## Computed transverse speed of sound and minimum optical phonon frequency for crystals of space group C222_1

The table lists the transverse speed of sound and minimum optical phonon frequency of 10 crystals of space group C222_1, calculated with MACE-MPA-0 in MACE.

```
crystal,transverse speed of sound (km/s),min. optical phonon at Γ (cm⁻¹)
NaLiAl2Se4,1.604,22.7
Na2HgSiO4,2.067,33.8
Na2ZnSiO4,2.854,44.5
Na2CdSiO4,2.546,46.2
SnSiO4,2.469,52.5
AlGaBSb3,2.217,56.6
GeSn3C2,2.383,70.0
AlGaBAs3,2.843,79.8
AlGaBP3,3.731,99.2
AlGaBN3,5.329,189.3
```

Ranking the crystals by transverse speed of sound and by minimum optical phonon frequency gives broadly similar orders, with a higher transverse speed of sound usually meaning a higher minimum optical phonon frequency. Counter to this tendency, the minimum optical phonon frequency of Na2ZnSiO4 (44.5 cm⁻¹) is lower than that of GeSn3C2 (70.0 cm⁻¹), even though the transverse speed of sound of Na2ZnSiO4 is higher (2.854 km/s vs 2.383 km/s).

For the 4 crystals that contain boron, the mean minimum optical phonon frequency comes to 106.2 cm⁻¹. The remaining crystals average 45.0 cm⁻¹. Of all entries, AlGaBN3 reaches the highest minimum optical phonon frequency (189.3 cm⁻¹), while NaLiAl2Se4 shows the lowest (22.7 cm⁻¹).